Table of minimum optical phonon frequency, bulk modulus, density and mean nearest-neighbour distance for crystals of space group Pm-3m

This table covers 15 crystals of space group Pm-3m. Its columns hold the minimum optical phonon frequency, bulk modulus, density and mean nearest-neighbour distance, which we obtain from PBEsol calculations in VASP.

```
crystal,min. optical phonon at Γ (cm⁻¹),bulk modulus (GPa),density (g/cm³),mean nearest-neighbour distance (Å)
Ca3ZnSe4,-105,54.97,4.4,2.88
Nb3MoN4,-316,341.90,8.6,2.18
Ca3ZnO4,-165,124.97,4.1,2.33
V4C3N,220,333.43,6.1,2.05
Hf3InN4,123,241.78,12.4,2.28
ZrHf3N4,148,287.51,12.4,2.25
Sc3InN4,159,203.74,5.5,2.26
Ca3SeC,-41,49.61,3.0,2.65
LuSc3N,146,85.77,5.7,2.47
Y3ScP4,115,93.40,4.3,2.76
Lu4As3P,76,92.21,9.2,2.79
Cr3GaN,101,261.83,7.4,2.05
SnPb3Se4,-32,54.69,7.8,3.03
TiMo3N4,-325,346.94,8.3,2.14
ScRh3B,134,218.63,9.0,2.20
```

The minimum optical phonon frequency is highest for V4C3N and lowest for TiMo3N4: 220 cm⁻¹ against -325 cm⁻¹. Knowing the mean nearest-neighbour distance of a crystal in this table tells us little about its minimum optical phonon frequency. Compare Nb3MoN4 and ScRh3B. Their mean nearest-neighbour distance nearly matches (2.18 Å, 2.20 Å), while the minimum optical phonon frequency clearly differs (-316 cm⁻¹, 134 cm⁻¹).

A negative value in this phonon table stands for an imaginary frequency, and an imaginary frequency means the structure is not stable in this form.